For 14 crystals of space group Pm that contain silicon, the density of states near the Fermi level, lattice parameter c and density were calculated in VASP 6.6.1 at the LAK level and are listed in the table. Only the mean atomic mass is not a calculated value. It is derived from the formula.

| crystal | DOS within 0.2 eV of the Fermi level (states/eV per atom) | c (Å) | mean atomic mass (u) | density (g/cm³) |
|---|---|---|---|---|
| CoPt3Si3Ge | 0.3 | 6.03 | 100.1 | 11.3 |
| ZrTa3Si4 | 0.4 | 6.61 | 93.3 | 9.7 |
| HfCoPt2Si4 | 0.3 | 6.23 | 92.5 | 9.9 |
| Pd2PtIrSi4 | 0.2 | 6.12 | 89.1 | 9.8 |
| NiPdPt2Si4 | 0.3 | 6.02 | 83.5 | 9.5 |
| ZrCoPt2Si4 | 0.3 | 6.40 | 81.6 | 8.9 |
| Hf2Ni2Si3Ge | 0.5 | 6.77 | 78.9 | 8.4 |
| HfNb3Si3Ge | 0.5 | 6.75 | 76.8 | 7.8 |
| TiCoPt2Si4 | 0.3 | 6.22 | 76.2 | 8.6 |
| CoPd3Si3Ge | 0.3 | 6.23 | 66.9 | 7.5 |
| ZrNb3Si4 | 0.5 | 6.73 | 60.3 | 6.1 |
| Ti2TaNi2Si3 | 0.7 | 7.30 | 59.8 | 6.9 |
| HfTi2Ni2Si3 | 0.8 | 6.92 | 59.5 | 6.6 |
| ZrTi2Ni2Si3 | 0.9 | 6.91 | 48.6 | 5.4 |

Of all entries, Ti2TaNi2Si3 reaches the largest lattice parameter c with 7.30 Å, while NiPdPt2Si4 stays at 6.02 Å, the smallest value listed. Sorting by density of states near the Fermi level roughly sorts by lattice parameter c too: a higher density of states near the Fermi level mostly goes with a larger lattice parameter c. NiPdPt2Si4 goes against this tendency. Its density of states near the Fermi level is higher than that of Pd2PtIrSi4 (0.3 states/eV per atom against 0.2 states/eV per atom), yet its lattice parameter c is smaller (6.02 Å against 6.12 Å).